# Crystals that contain silver, calculated volume per atom and elastic constant C12

For 8 crystals that contain silver, volume per atom and elastic constant C12 were calculated with PBEsol using GPAW 26.7.0 and are tabulated below.

| crystal | volume per atom (Å³) | C12 (GPa) |
|---|---|---|
| NaAg3I4 (P-43m) | 35.955 | 24 |
| LaAg (CsCl type) | 26.486 | 54 |
| AgCl (zinc blende) | 25.520 | 39 |
| Ag3Sb (Cu3Au type) | 18.509 | 86 |
| MgAgP (half-Heusler) | 18.399 | 84 |
| Al2CuAg (P-6m2) | 14.812 | 89 |
| NiCuAgSn (F-43m) | 14.625 | 136 |
| AgRu3 (P4/mmm) | 14.154 | 129 |

A higher elastic constant C12 tends to go with a smaller volume per atom, with some exceptions. Compared with AgCl, LaAg has the higher elastic constant C12 (54 GPa against 39 GPa), yet its volume per atom of 26.486 Å³ is larger than the 25.520 Å³ of AgCl.